# Crystals of space group P3m1: lattice parameter a and net spin moment per atom

The lattice parameter a and net spin moment per atom of 7 crystals of space group P3m1 follow. They were calculated with VASP 6.6.1, using PW91.

| crystal | a (Å) | net moment per atom (μB) |
|---|---|---|
| FeNiPt | 2.68 | 1.2 |
| NbCrW3N5 | 2.88 | 0.1 |
| Co2AgRh | 2.68 | 1.0 |
| ZrHfVO6 | 3.54 | 0.1 |
| TiMoCN | 2.94 | 0.0 |
| VSnPbC | 3.51 | 0.4 |
| Ni2AgRh | 2.69 | 0.5 |

Of all entries, FeNiPt has the largest net spin moment per atom: 1.2 μB. At the other end is TiMoCN, with 0.0 μB. In most cases a larger net spin moment per atom goes with a smaller lattice parameter a. This is a tendency, not a law. An exception: ZrHfVO6 has a larger net spin moment per atom than TiMoCN (0.1 μB against 0.0 μB). Its lattice parameter a is larger all the same (3.54 Å against 2.94 Å).